# A table of minimum direct gap and ionisation energy for films with (100) faces

Below you will find 17 films with (100) faces, together with their minimum direct gap and ionisation energy. These numbers were calculated using VASP 6.6.1 and TPSS. The crystal structures used here had already been relaxed with PBEsol, which is a different method.

```
crystal	crystal structure	film	minimum direct gap (eV)	ionisation energy (eV)
HgCdTe2(100)	Pmn2_1	9.2 Å	1.4	5.2
HfO2(100)	–	7 Å, O at the surface	3.9	5.7
Al3Ga2As3P2(100)	Imm2	5.9 Å	0.6	5.3
ZnCl2(100)	Pna2_1	12.8 Å	3.6	7.2
Ag2Se(100)	P2_12_12_1	4.5 Å	1.4	5.5
ZnCd2SeS2(100)	I-4m2	8.1 Å	1.7	5.7
GaInO3(100)	C2/m	12.7 Å	2.1	6.7
AlPO4(100)	I-4	10.1 Å	4.3	8.4
ZrO2(100)	P4_2/nmc	3.6 Å	3.8	6.1
GeSnO4(100)	Cmmm	12.9 Å	1.0	8.0
Al2BSbAs2(100)	Imm2	7.8 Å	0.8	5.3
Sr2Li2TeC(100)	Pmn2_1	8.2 Å	0.4	2.3
SnSiO4(100)	Pmn2_1	5.9 Å	1.6	7.6
Al3SbAs2(100)	Imm2	10.3 Å	0.9	5.2
HfTiO4(100)	Pmn2_1	7.8 Å	4.1	7.4
Al2GaAs3(100)	I-4m2	8.0 Å	1.6	5.3
Sc2AlN3(100)	Cmc2_1	16.0 Å	1.0	2.6
```

The highest ionisation energy in this table is that of AlPO4(100), 8.4 eV, while the lowest is that of Sr2Li2TeC(100), 2.3 eV. Broadly speaking, where the minimum direct gap is larger, the ionisation energy is higher as well. Compare HfO2(100) with GeSnO4(100). Although HfO2(100) has the larger minimum direct gap of the two (3.9 eV and 1.0 eV), its ionisation energy of 5.7 eV is lower than the 8.0 eV of GeSnO4(100). We see this again for ZrO2(100) and SnSiO4(100). Here ZrO2(100) has the larger minimum direct gap, 3.8 eV compared with 1.6 eV for SnSiO4(100). Even so, its ionisation energy is lower, at 6.1 eV as opposed to 7.6 eV. The mean ionisation energy is 7.1 eV for the 7 crystals that contain oxygen, and 5.0 eV for those that do not.